Using UPET with PET-OMat-S, we calculated the volume per atom and elastic constant C13 of 14 crystals of space group P3m1 that contain carbon. The table summarises these values.

| crystal | volume per atom (Å³) | C13 (GPa) |
|---|---|---|
| Si5Ge2SnC4 | 14.56 | 83 |
| Cr2Mo2CN3 | 9.26 | 185 |
| Ti3Al2Mo3C4 | 12.52 | 126 |
| Si3GeC2 | 13.16 | 101 |
| HfCrCN | 10.16 | 161 |
| HfVWC3 | 10.65 | 179 |
| Ge2Pb3C | 28.66 | 27 |
| VMoSi2C4 | 11.30 | 135 |
| ZrSi2SnC2 | 15.92 | 51 |
| TiCrSiC3 | 11.56 | 99 |
| TaSi2SnC2 | 14.43 | 50 |
| TiWSiC3 | 12.26 | 124 |
| Ti2AlW2C3 | 12.05 | 122 |
| ZrWC | 14.46 | 125 |

The largest volume per atom in the table belongs to Ge2Pb3C (28.66 Å³). The smallest volume per atom belongs to Cr2Mo2CN3 (9.26 Å³). Crystals with a higher elastic constant C13 mostly have a smaller volume per atom, although this is a tendency rather than a strict rule. An exception appears with ZrWC and TiCrSiC3. The volume per atom of ZrWC is larger (14.46 Å³, against 11.56 Å³ for TiCrSiC3), even though ZrWC has the higher elastic constant C13 (125 GPa, against 99 GPa). A similar case involves Si5Ge2SnC4 and TaSi2SnC2. Comparing the two, Si5Ge2SnC4 has the higher elastic constant C13 at 83 GPa, whereas TaSi2SnC2 has 50 GPa. Even so, the volume per atom of Si5Ge2SnC4 is larger than that of TaSi2SnC2, 14.56 Å³ against 14.43 Å³. For the 3 crystals that contain germanium, the mean volume per atom comes to 18.79 Å³. The remaining crystals average 12.23 Å³.